Table: volume per atom, maximum zone-centre phonon frequency without LO shift and density of crystals of space group Amm2

This table covers 11 crystals of space group Amm2. It shows volume per atom, maximum zone-centre phonon frequency without LO shift and density. These were computed with PET-OMat-S, using UPET 0.3.1. The mean atomic mass is not a calculated result. It follows from the formula.

```
crystal      volume per atom (Å³)  mean atomic mass (u)  max. phonon at Γ, no LO shift (cm⁻¹)  density (g/cm³)
In4AsP3                      27.2                  78.4                                 303.3            4.781
Zr3Ta3Sb4                    21.5                 130.4                                 220.6           10.075
ZrHfAl2Ni2                   15.8                  73.5                                 355.1            7.719
Ti3CoPd2Ge3                  15.2                  70.4                                 277.0            7.701
CoPt5Si2Ge                   14.7                 129.2                                 409.5           14.611
Ni2Pd4Ge3                    14.4                  84.6                                 258.2            9.742
RhRu11                       13.8                 101.2                                 259.2           12.193
HfCo2WO8                     13.6                  50.7                                 892.0            6.178
Hf3Ti2NbN6                   10.9                  67.3                                 677.8           10.226
Nb2CrWN4                     10.3                  59.7                                 649.4            9.672
NbMnB2                       10.1                  42.4                                 781.8            6.944
```

The maximum zone-centre phonon frequency without LO shift ranges from 220.6 cm⁻¹ for Zr3Ta3Sb4 to 892.0 cm⁻¹ for HfCo2WO8. Crystals with a higher mean atomic mass mostly have a lower maximum zone-centre phonon frequency without LO shift. Compare CoPt5Si2Ge with Ti3CoPd2Ge3. CoPt5Si2Ge has the higher mean atomic mass: 129.2 u against 70.4 u. Its maximum zone-centre phonon frequency without LO shift is higher, though: 409.5 cm⁻¹ against 277.0 cm⁻¹. For the 3 crystals that contain niobium, the mean maximum zone-centre phonon frequency without LO shift comes to 703.0 cm⁻¹. For all other crystals, it comes to 371.9 cm⁻¹.